Here are calculated values for 9 crystals of space group P-6m2, covering volumes per atom, obtained with PET-OMat-S using UPET. The mean atomic mass does not depend on the calculations at all, as it is fixed by the formula.

| crystal | mean atomic mass (u) | volume per atom (Å³) |
|---|---|---|
| KCdCO3F | 32.93 | 14.70 |
| La2ZnP2Te | 88.79 | 33.62 |
| Ta3CN2 | 97.15 | 11.13 |
| ZnSnN2 | 53.03 | 13.27 |
| RuMo2N3 | 55.83 | 10.32 |
| CsRbNi2Cl6 | 54.85 | 26.80 |
| ZrGeN2 | 47.97 | 12.89 |
| AlW6SiC4 | 100.51 | 12.32 |
| LiVNCl | 26.83 | 12.11 |

In this table the volume per atom and the mean atomic mass show no clear relation to each other. Splitting the table, the 5 crystals that contain nitrogen come to a mean volume per atom of 11.94 Å³, and the others to 21.86 Å³. AlW6SiC4 and LiVNCl have nearly the same volume per atom (12.32 Å³ and 12.11 Å³), yet their mean atomic mass differs clearly, at 100.51 u and 26.83 u. The volume per atom spans from 10.32 Å³ for RuMo2N3 up to 33.62 Å³ for La2ZnP2Te.